### Substitution energy, change in volume per atom and distance to the site's neighbours of point defects in crystals that contain iridium

UPET 0.3.1 was used to calculate substitution energy, change in volume per atom and distance to the site's neighbours at the PET-OMat-S level for 9 point defects in crystals that contain iridium, and the table reports the values obtained.

```
crystal,crystal structure,defect,substitution energy (eV),change in volume (%),mean distance to neighbours (Å)
IrSbS,Pmn2_1,"B-doped, cell of 24 atoms",2.90,-1.2,2.423
CoPdIr2Si8,Cmmm,"Cu-doped, cell of 24 atoms",1.87,-0.9,2.445
ThGaIr,P-62m,"Ag-doped, cell of 27 atoms",1.85,0.9,3.019
CeIr2,cubic Laves,"Fe-doped, cell of 24 atoms",0.78,-0.7,2.602
PdIrGe,P4/nmm,"Ga-doped, cell of 24 atoms",0.22,-0.2,2.530
Al3Ir,P6_3/mmc,"Mo-doped, cell of 48 atoms",0.22,0.3,2.752
CaIr2,cubic Laves,"Pt-doped, cell of 24 atoms",-0.74,0.3,2.723
GaIr,CsCl type,"Al-doped, cell of 32 atoms",-1.08,-0.2,2.631
IrO2,rutile,"Ga-doped, cell of 24 atoms",-2.46,-0.6,1.997
```

The largest value of change in volume per atom is found for Ag-doped ThGaIr, the smallest for B-doped IrSbS. The two values are 0.9 % and −1.2 %. In general, where the distance to the site's neighbours is larger, the change in volume per atom is larger too. Compare Cu-doped CoPdIr2Si8 (distance to the site's neighbours 2.445 Å, change in volume per atom −0.9 %) with Ga-doped IrO2 (distance to the site's neighbours 1.997 Å, change in volume per atom −0.6 %). Here the crystal with the larger distance to the site's neighbours has the smaller change in volume per atom. Conditions: neutral defects. Reference for exchanged atoms: the pure elements.